### A comparison of outward shift of the neighbours, maximum atomic spin moment, gap between filled and empty levels and maximum shift of a host atom in point defects in crystals that contain silicon

The table below lists the outward shift of the neighbours, maximum atomic spin moment, gap between filled and empty levels and maximum shift of a host atom of 7 point defects in crystals that contain silicon, calculated with PBEsol in VASP.

| crystal | crystal structure | defect | mean outward shift of neighbours (Å) | max. spin moment of an atom (μB) | gap between filled and empty levels (eV) | max. shift of a host atom (Å) |
|---|---|---|---|---|---|---|
| SiO2 | P4_12_12 | Si vacancy, cell of 23 atoms | −0.205 | 0.769 | 0.9 | 0.577 |
| Zr3Si3N8 | R3 | N vacancy (next to 1 Si), cell of 27 atoms | −0.093 | 0.217 | 0.3 | 0.534 |
| Li2TiSiO5 | P4/nmm | Si vacancy, cell of 35 atoms | −0.211 | 0.739 | 1.0 | 0.394 |
| Si3N4 | I-43d | Si-on-N antisite, cell of 28 atoms | 0.328 | 0.232 | 0.2 | 0.328 |
| ZnCdSiO4 | I2_12_12_1 | Cd vacancy, cell of 27 atoms | 0.018 | 0.196 | 0.0 | 0.158 |
| Zn4SiGeO8 | I-4 | Zn vacancy, cell of 27 atoms | 0.089 | 0.207 | 0.0 | 0.143 |
| MgSiN2 | Pna2_1 | N vacancy (site 2 of 2), cell of 31 atoms | 0.017 | 0.137 | 0.3 | 0.113 |

The data suggest a general tendency: where the maximum shift of a host atom is larger, the maximum atomic spin moment is usually larger too. An exception is the N vacancy in Zr3Si3N8. Its maximum shift of a host atom (0.534 Å) is larger than that of the Si vacancy in Li2TiSiO5 (0.394 Å), yet its maximum atomic spin moment, 0.217 μB, is smaller than the 0.739 μB of the Si vacancy in Li2TiSiO5. The 4 crystals that contain oxygen have a mean maximum atomic spin moment of 0.478 μB, compared with 0.195 μB for the remaining ones. With a maximum atomic spin moment of 0.769 μB, the Si vacancy in SiO2 stands at the top of the set. The N vacancy in MgSiN2 stands at the bottom, with 0.137 μB.